# Results for point defects in crystals that contain tantalum: substitution energy and density of states near the Fermi level

Listed below are 9 point defects in crystals that contain tantalum together with their substitution energy and density of states near the Fermi level. Each value comes from a calculation with PBEsol in GPAW.

<table>
<tr><th>crystal</th><th>crystal structure</th><th>defect</th><th>substitution energy (eV)</th><th>DOS within 0.4 eV of the Fermi level (states/eV per atom)</th></tr>
<tr><td>TaNbC2</td><td>R-3m</td><td>W-doped, cell of 32 atoms</td><td>1.6</td><td>0.340</td></tr>
<tr><td>TaSi3Ge2C2</td><td>Cm</td><td>Al-doped, cell of 24 atoms</td><td>0.1</td><td>0.215</td></tr>
<tr><td>TaNbCN</td><td>Amm2</td><td>W-doped, cell of 24 atoms</td><td>1.9</td><td>0.366</td></tr>
<tr><td>TaMo3N4</td><td>P-6m2</td><td>Nb-doped, cell of 32 atoms</td><td>-0.1</td><td>0.342</td></tr>
<tr><td>Hf2Ta3C5</td><td>R-3m</td><td>S-doped, cell of 30 atoms</td><td>-0.1</td><td>0.270</td></tr>
<tr><td>TaSi2</td><td>P6_422</td><td>Ni-doped, cell of 27 atoms</td><td>0.8</td><td>0.322</td></tr>
<tr><td>TaNb3C4</td><td>Pmm2</td><td>Mo-doped, cell of 32 atoms</td><td>1.1</td><td>0.234</td></tr>
<tr><td>Ta2Nb2C3</td><td>R3m</td><td>Zr-doped, cell of 28 atoms</td><td>-0.2</td><td>0.380</td></tr>
<tr><td>TaMoN2</td><td>P3m1</td><td>O-doped, cell of 32 atoms</td><td>-0.5</td><td>0.338</td></tr>
</table>

The highest density of states near the Fermi level in the table belongs to Zr-doped Ta2Nb2C3 (0.380 states/eV per atom), and the lowest belongs to Al-doped TaSi3Ge2C2 (0.215 states/eV per atom). There is no clear connection between the density of states near the Fermi level and the substitution energy of these crystals. W-doped TaNbC2 and O-doped TaMoN2 have nearly the same density of states near the Fermi level (0.340 states/eV per atom and 0.338 states/eV per atom), yet their values of substitution energy differ clearly: 1.6 eV and -0.5 eV. Splitting the table by whether the crystals contain nitrogen gives 3 crystals with a mean density of states near the Fermi level of 0.349 states/eV per atom, and a mean of 0.293 states/eV per atom for the rest.

The energies listed assume neutral defects and atoms exchanged with the pure elements.